**Calculated effective electron mass and minimum direct gap across crystals of space group Fm-3m that contain oxygen**

Using GLLB-SC in GPAW, we calculated the effective electron mass and minimum direct gap of 12 crystals of space group Fm-3m that contain oxygen, and the results are listed below. Structure relaxation was done separately, with r2SCAN, ahead of the calculations reported here. The mean atomic mass is not a calculated result. It follows directly from the formula.

```
crystal,mean atomic mass (u),electron mass (mₑ),minimum direct gap (eV)
Ba2ZrTiO6,50.97,0.802,4.672
BaSrTi2O6,41.67,0.760,3.803
Sr2VInO6,43.70,3.323,3.229
Ba2BiSbO6,70.14,0.362,4.262
Ba2HfTiO6,59.70,0.855,4.692
Na2TaNbO6,41.58,0.534,4.173
Sr2GaSbO6,46.27,0.254,3.164
KTi2BiO6,43.98,0.381,4.077
Sr2YSbO6,48.19,0.434,6.925
Sr2AlSbO6,42.00,0.371,4.886
Ba2TiSnO6,53.72,0.521,5.136
Sr2ZrTiO6,41.03,0.788,4.844
```

The largest minimum direct gap in the table belongs to Sr2YSbO6 (6.925 eV). The smallest minimum direct gap belongs to Sr2GaSbO6 (3.164 eV). In this table, mean atomic mass and minimum direct gap show no clear relation to each other.